Here are 9 tin-doped crystals with their change in volume per atom and maximum gap near the Fermi level. The values were calculated with r2SCAN, using VASP 6.6.1.

| crystal | crystal structure | defect | change in volume (%) | max. gap near the Fermi level (eV) |
|---|---|---|---|---|
| Ga3InAs4 | Amm2 | Sn-doped, cell of 32 atoms | 2.5 | 0.36 |
| GaAlN2 | P3m1 | Sn-doped, cell of 32 atoms | 3.6 | 2.53 |
| Sc3InN4 | I4/mmm | Sn-doped, cell of 32 atoms | -0.4 | 1.07 |
| BP | wurtzite | Sn-doped, cell of 36 atoms | 2.4 | 0.87 |
| ZnS | P6_3mc | Sn-doped, cell of 32 atoms | 3.3 | 1.15 |
| Si3Ge | P-3m1 | Sn-doped, cell of 32 atoms | 1.6 | 0.45 |
| AlGa5Sb6 | P3m1 | Sn-doped, cell of 36 atoms | 0.0 | 0.32 |
| Ga3In4AsP6 | Cm | Sn-doped, cell of 28 atoms | 2.6 | 0.71 |
| Mg2C3 | Pnnm | Sn-doped, cell of 30 atoms | 4.7 | 1.79 |

The change in volume per atom is largest for Sn-doped Mg2C3 (4.7 %) and smallest for Sn-doped Sc3InN4 (-0.4 %). There is a tendency for a larger maximum gap near the Fermi level to go with a larger change in volume per atom. It is a tendency, not a strict rule. An example that does not fit is Sn-doped Sc3InN4, whose maximum gap near the Fermi level of 1.07 eV is larger than the 0.36 eV of Sn-doped Ga3InAs4, while its change in volume per atom, at -0.4 %, is smaller than the 2.5 % of Sn-doped Ga3InAs4.